# Crystals with the fluorite structure compared by volume per atom and density

This table covers 7 crystals with the fluorite structure. Its columns give the volume per atom and density, computed with GFN1-xTB using tblite. The mean atomic mass needs no calculation of this kind. You can read it off the formula.

| crystal | volume per atom (Å³) | mean atomic mass (u) | density (g/cm³) |
|---|---|---|---|
| TiO2 | 9.050 | 27 | 4.88 |
| CoSi2 | 13.678 | 38 | 4.66 |
| TiS2 | 17.052 | 37 | 3.64 |
| CuCl2 | 18.940 | 45 | 3.93 |
| SiGe2 | 19.653 | 58 | 4.88 |
| ZrS2 | 20.406 | 52 | 4.21 |
| ZrSe2 | 23.150 | 83 | 5.96 |

Put the volume per atom next to the mean atomic mass. Where the volume per atom is larger, the mean atomic mass is mostly higher as well. Compare TiS2 with CoSi2. The volume per atom is 17.052 Å³ for TiS2 and 13.678 Å³ for CoSi2. The mean atomic mass is 37 u for TiS2 and 38 u for CoSi2. So here the trend breaks, since the mean atomic mass of TiS2 is lower.